For 11 crystals that contain chlorine, the volume per atom and density were calculated with PET-MAD-S 1.6+D3(BJ), using UPET, and the results are collected in the table. No calculation enters the mean atomic mass, which follows from the composition given by each formula.

```
crystal   structure  volume per atom (Å³)  density (g/cm³)  mean atomic mass (u)
HfNCl          R-3m                  17.0             7.42                    76
HfNCl          Pmmn                  19.2             6.58                    76
AuCl       wurtzite                  21.5             8.98                   116
Ag3BrCl2       Immm                  21.8             6.03                    79
BaClF        P4/nmm                  23.1             4.59                    64
SiPCl            Cc                  26.0             2.01                    32
AgCl       wurtzite                  26.3             4.52                    72
SnCl4          P2/c                  26.6             3.25                    52
BaCl2         P-62m                  28.9             3.98                    69
BaCl2          Pnma                  29.1             3.96                    69
CsCl      rock salt                  41.7             3.35                    84
```

The largest volume per atom in this set belongs to CsCl (41.7 Å³) and the smallest to HfNCl (R-3m) (17.0 Å³). As a rule, where the density is higher, the volume per atom is smaller. Compare BaCl2 (P-62m) with SiPCl: although BaCl2 (P-62m) has the higher density, 3.98 g/cm³ as opposed to 2.01 g/cm³, its volume per atom (28.9 Å³) is larger than that of SiPCl (26.0 Å³). Density is the mean atomic mass divided by the volume per atom. For BaCl2 (P-62m) the larger volume is outweighed by the heavier atoms, 69 u compared with 32 u for SiPCl, so BaCl2 (P-62m) ends up denser. A further exception is BaCl2 (Pnma): its density of 3.96 g/cm³ is higher than that of SnCl4 (3.25 g/cm³), yet its volume per atom of 29.1 Å³ is larger than that of SnCl4, which is 26.6 Å³. Although BaCl2 (Pnma) has the larger volume per atom, it is the denser of the two because its atoms are heavier on average: 69 u against 52 u for SnCl4.